### Data set: minimum direct gaps of crystals that contain gallium

The table below gives calculated minimum direct gaps for 7 crystals that contain gallium, obtained with PBE+SOC as implemented in VASP. Structures were taken as relaxed with PBE prior to the calculations reported here. Please note that the mean atomic mass is fixed by the formula alone and is not one of the calculated quantities.

\begin{tabular}{lrrr}
\hline
crystal & structure & minimum direct gap (eV) & mean atomic mass (u) \\
\hline
Ga3BAs4 & P-43m & 0.435 & 64.96 \\
Ga2AsP & R3m & 0.638 & 61.34 \\
Al3Ga2InN6 & P3m1 & 1.236 & 34.94 \\
Al2GaInS6 & R3 & 1.442 & 43.09 \\
LuAl2GaS6 & R3 & 1.785 & 49.10 \\
ScAl2GaS6 & R3 & 1.923 & 36.10 \\
YAl3Ga2N6 & P3m1 & 2.404 & 32.78 \\
\hline
\end{tabular}

Crystals with a higher mean atomic mass generally have a smaller minimum direct gap, although the pattern is not without exceptions. One counter-example is LuAl2GaS6, whose mean atomic mass of 49.10 u is higher than the 34.94 u of Al3Ga2InN6. Even so, its minimum direct gap is larger, at 1.785 eV compared with 1.236 eV. Of the crystals listed, Ga3BAs4 has the smallest minimum direct gap (0.435 eV) and YAl3Ga2N6 the largest (2.404 eV).